Listed below are 11 crystals of space group P3m1. For each, the lattice parameter a, density and band gap were obtained by calculation with AM05 in ABINIT 10.8.3.

```
crystal	a (Å)	density (g/cm³)	band gap (eV)
SiSn7	4.534	5.387	0.00
InBSbP	3.879	5.376	0.24
GaBSbP	3.742	5.095	0.63
AlBSbP	3.753	4.091	0.64
AlInBN3	3.066	5.141	1.07
HfSiC2	3.356	7.396	1.20
YAlBN3	3.128	4.199	1.65
Mg2TeSe	4.408	3.530	1.81
ScAlBN3	3.037	3.417	2.68
AlGaBN3	2.962	4.475	2.78
GaAlN2	3.153	4.712	2.85
```

A larger band gap goes, as a rule, with a smaller lattice parameter a. The tendency does not hold for Mg2TeSe and GaBSbP. With a band gap of 1.81 eV, Mg2TeSe exceeds GaBSbP (0.63 eV), but the lattice parameter a of Mg2TeSe, 4.408 Å, is larger than that of GaBSbP, 3.742 Å.

The band gaps obtained with AM05 are, as a rule, underestimated relative to measurement.